Here are 6 crystals of space group Pm-3m that contain carbon. The columns show lattice parameter a, net spin moment per atom, Drude plasma energy and product of resistivity and mean free path. These are calculated values. The method is PBEsol, and the program is VASP 6.6.1.

| crystal | a (Å) | net moment per atom (μB) | Drude plasma energy (eV) | resistivity × mean free path (×10⁻¹⁶ Ω m²) |
|---|---|---|---|---|
| Mn3ZnC | 3.791 | 1.158 | 3.135 | 9.958 |
| Mn3InC | 3.860 | 0.859 | 3.302 | 11.537 |
| ZnFe3C | 3.727 | 0.814 | 2.719 | 14.205 |
| Mn3GaC | 3.762 | 0.779 | 3.495 | 11.559 |
| ZnCo3C | 3.686 | 0.203 | 3.026 | 13.496 |
| MgCo3C | 3.729 | 0.202 | 2.853 | 15.644 |

Among these crystals, Mn3ZnC has the largest net spin moment per atom. MgCo3C has the smallest one. The net spin moment per atom tends to go against the product of resistivity and mean free path. Crystals whose product of resistivity and mean free path is larger mostly have a net spin moment per atom that is smaller. ZnFe3C and Mn3GaC break this trend. ZnFe3C has the larger product of resistivity and mean free path of the two, 14.205 ×10⁻¹⁶ Ω m² against 11.559 ×10⁻¹⁶ Ω m². Yet its net spin moment per atom is larger: 0.814 μB against 0.779 μB. 3 of the crystals contain manganese. Their mean net spin moment per atom is 0.932 μB. For the others it is 0.406 μB.